**Point defects in crystals that contain rhenium, calculated change in volume per atom and density of states near the Fermi level**

The table lists 9 point defects in crystals that contain rhenium with their change in volume per atom and density of states near the Fermi level, calculated with PBEsol in VASP 6.6.1.

\begin{tabular}{lrrrr}
\hline
crystal & crystal structure & defect & change in volume (\%) & DOS within 0.4 eV of the Fermi level (states/eV per atom) \\
\hline
ReWO6 & P4/mmm & Ta-doped, cell of 32 atoms & 0.95 & 0.15 \\
ReSnTe2S2 & Imm2 & 8.33\% As & 0.62 & 0.37 \\
Re2N & P6\_3/mmc & F-doped, cell of 24 atoms & 1.93 & 0.39 \\
Be4GaRe & F-43m & Al-doped, cell of 24 atoms & -0.13 & 0.48 \\
CsGaRe2O6 & P4/mmm & 8.33\% N & -0.02 & 0.50 \\
Re7B3 & P6\_3mc & 3.57\% W & 0.22 & 0.51 \\
ReMo3 & P4/mmm & 8.33\% Ta & 0.77 & 0.77 \\
ReW & Cmmm & 6.25\% Mn & -0.67 & 0.81 \\
Re & hcp & Zn-doped, cell of 36 atoms & -0.26 & 0.84 \\
\hline
\end{tabular}

A tendency is seen for the density of states near the Fermi level to be lower in crystals whose change in volume per atom is larger. Against the tendency, the density of states near the Fermi level of ReMo3 with 8.33% Ta is higher than that of Al-doped Be4GaRe (0.77 states/eV per atom against 0.48 states/eV per atom), although ReMo3 with 8.33% Ta has the larger change in volume per atom (0.77 % against -0.13 %). The largest change in volume per atom in the table is found for F-doped Re2N (1.93 %), the smallest for ReW with 6.25% Mn (-0.67 %).